Computed mean nearest-neighbour distance, density and band gap of crystals of space group Cmmm

For 9 crystals of space group Cmmm, mean nearest-neighbour distance, density and band gap were computed with r2SCAN, using the unnamed plane-wave code, and are collected below.

```
crystal    mean nearest-neighbour distance (Å)  density (g/cm³)  band gap (eV)
ZrSiGe2O8                                 1.86              5.6            2.9
YNbO4                                     2.02              5.1            2.8
HfSn3O8                                   2.06              7.5            2.7
Nb2O5                                     1.93              4.6            2.0
GeSn3O8                                   1.97              6.8            1.7
Sc4AlInN6                                 2.17              5.0            0.8
ThNa                                      3.37              6.3            0.0
LaNiHgSi                                  2.58              8.6            0.0
Ti3MoS8                                   2.36              3.5            0.0
```

On the whole, band gap and mean nearest-neighbour distance move in opposite directions. Where the band gap is larger, the mean nearest-neighbour distance is mostly smaller. An exception is YNbO4 against Nb2O5. Its band gap is larger (2.8 eV against 2.0 eV), yet its mean nearest-neighbour distance is larger (2.02 Å against 1.93 Å). Mean band gap: 2.4 eV for the 5 crystals that contain oxygen, 0.2 eV for all others.